Calculated ionisation energy, minimum direct gap and electron affinity of films with (110) faces

We start from a table of 18 films with (110) faces. For each one it gives the ionisation energy, minimum direct gap and electron affinity, as calculated with PBE+D3(BJ) in GPAW. A relaxation with PBEsol preceded these calculations and provided the crystal structures.

| crystal | crystal structure | film | ionisation energy (eV) | minimum direct gap (eV) | electron affinity (eV) |
|---|---|---|---|---|---|
| CsKS(110) | half-Heusler | 10.9 Å | 3.154 | 1.84 | 1.4 |
| C(110) | diamond | 6.3 Å, H-capped | 3.317 | 2.26 | 1.1 |
| Mg2Sn(110) | antifluorite | 4.8 Å | 3.742 | 0.53 | 3.2 |
| GaSb(110) | zinc blende | 13.0 Å | 4.472 | 0.73 | 4.0 |
| AlN(110) | rock salt | 8.6 Å | 4.537 | 1.05 | 3.5 |
| AlSb(110) | zinc blende | 8.7 Å | 4.696 | 1.29 | 4.0 |
| InCuSe2(110) | I-42d | 10.2 Å | 4.971 | 0.57 | 4.4 |
| Zn3TeSe2(110) | – | 12 Å, Te at the surface | 5.035 | 1.44 | 3.6 |
| InP(110) | zinc blende | 12.5 Å | 5.191 | 1.13 | 4.1 |
| GaP(110) | zinc blende | 15.4 Å | 5.269 | 1.82 | 4.1 |
| CsCl(110) | CsCl type | 23.0 Å | 5.422 | 4.51 | 0.9 |
| KF(110) | rock salt | 5.6 Å | 5.449 | 4.38 | 1.1 |
| AlP(110) | zinc blende | 13.6 Å | 5.722 | 1.40 | 4.7 |
| NaI(110) | rock salt | 4.5 Å | 5.801 | 3.47 | 2.3 |
| ZnS(110) | zinc blende | 7.6 Å | 6.094 | 2.58 | 3.5 |
| ZnBeO2(110) | I-42d | 9.0 Å | 6.322 | 2.90 | 3.5 |
| K2SiF6(110) | Fm-3m | 11.5 Å | 8.297 | 6.89 | 1.4 |
| SiO2(110) | C222_1 | 4.3 Å | 8.321 | 5.51 | 2.8 |

The minimum direct gap ranges from 0.53 eV for Mg2Sn(110) up to 6.89 eV for K2SiF6(110). On the whole, a larger minimum direct gap goes with a higher ionisation energy in this table.

Check CsKS(110) and InCuSe2(110) for yourself. CsKS(110) has the larger minimum direct gap (1.84 eV, against 0.57 eV for InCuSe2(110)), yet its ionisation energy (3.154 eV) is lower than that of InCuSe2(110) (4.971 eV). Compare CsKS(110) with GaP(110). Their minimum direct gaps are almost equal, 1.84 eV and 1.82 eV, while their ionisation energies differ clearly: 3.154 eV against 5.269 eV. Of the crystals in the table, 3 contain potassium. Their mean minimum direct gap is 4.37 eV, compared with 2.08 eV for all the others.